The table below lists the density, volume per atom and formation energy of 10 crystals of space group C2/m, calculated with PW91 in SIESTA. The mean atomic mass requires no calculation. It is obtained from the formula of each crystal.

```
crystal    density (g/cm³)  volume per atom (Å³)  formation energy (eV/atom)  mean atomic mass (u)
ZrHfV4N6             7.668                  10.1                     -1.4384                 46.46
ZrHfTi4N6            7.163                  10.5                     -1.9608                 45.44
Ge8Se5S3             4.963                  22.4                     -0.2761                 67.00
Pb8Se5S3             7.605                  29.3                     -0.6415                134.29
ZrTaAlC3             8.085                  11.5                     -0.4051                 55.86
ZrAl5C6              3.904                  10.6                      0.2712                 24.85
Cd6Se5S              6.584                  23.1                     -0.5387                 91.78
AlInO3               5.548                  11.4                     -2.1771                 37.96
Cd2SeS               6.331                  22.0                     -0.5887                 83.96
Li2ZrNiO4            4.689                  10.1                     -2.3627                 28.47
```

The mean volume per atom is 24.2 Å³ for the 4 crystals that contain sulfur and 10.7 Å³ for those that do not. On the whole, the mean atomic mass is higher where the volume per atom is larger. Compared with ZrHfV4N6, ZrAl5C6 has the larger volume per atom (10.6 Å³ against 10.1 Å³) and nevertheless the lower mean atomic mass (24.85 u against 46.46 u), contrary to the tendency.

With PW91, the volumes usually come out slightly too large, and the densities correspondingly slightly too low.